### Calculated maximum shift of a host atom and outward shift of the neighbours for sulfur vacancies

The table below lists the maximum shift of a host atom and outward shift of the neighbours of 9 sulfur vacancies, all calculated with r2SCAN+D3(BJ) in the unnamed plane-wave code.

| crystal | crystal structure | defect | max. shift of a host atom (Å) | mean outward shift of neighbours (Å) |
|---|---|---|---|---|
| Ti2Sn3Se4S6 | P3m1 | S vacancy (site 2 of 6), cell of 44 atoms | 0.40 | 0.383 |
| Ta3NbSeS7 | P3m1 | S vacancy (site 7 of 7), cell of 35 atoms | 0.55 | 0.227 |
| Nb2SeS3 | P3m1 | S vacancy (site 4 of 6), cell of 35 atoms | 0.63 | 0.221 |
| ZrMoS4 | P-6m2 | S vacancy (next to 3 Mo), cell of 53 atoms | 0.23 | 0.025 |
| W3MoTe4S4 | Pm | S vacancy (site 4 of 4), cell of 23 atoms | 0.09 | -0.009 |
| TaWMo2S8 | Imm2 | S vacancy (site 2 of 4), cell of 23 atoms | 0.05 | -0.017 |
| MoSeS | P-6m2 | S vacancy, cell of 23 atoms | 0.06 | -0.017 |
| W3MoS8 | P-6m2 | S vacancy (site 2 of 4), cell of 47 atoms | 0.05 | -0.046 |
| Ga3InS4 | P3m1 | S vacancy (site 2 of 4), cell of 31 atoms | 0.13 | -0.129 |

If we pick out the 5 crystals that contain molybdenum, their mean maximum shift of a host atom is 0.10 Å, compared with 0.43 Å for the remaining ones. Now compare outward shift of the neighbours with maximum shift of a host atom. On the whole, the crystals with a larger outward shift of the neighbours are also the ones whose maximum shift of a host atom is larger. Compare the S vacancy in TaWMo2S8 and the S vacancy in Ga3InS4. The S vacancy in TaWMo2S8 has the larger outward shift of the neighbours, -0.017 Å against -0.129 Å. But its maximum shift of a host atom, 0.05 Å, is smaller than the 0.13 Å of the S vacancy in Ga3InS4.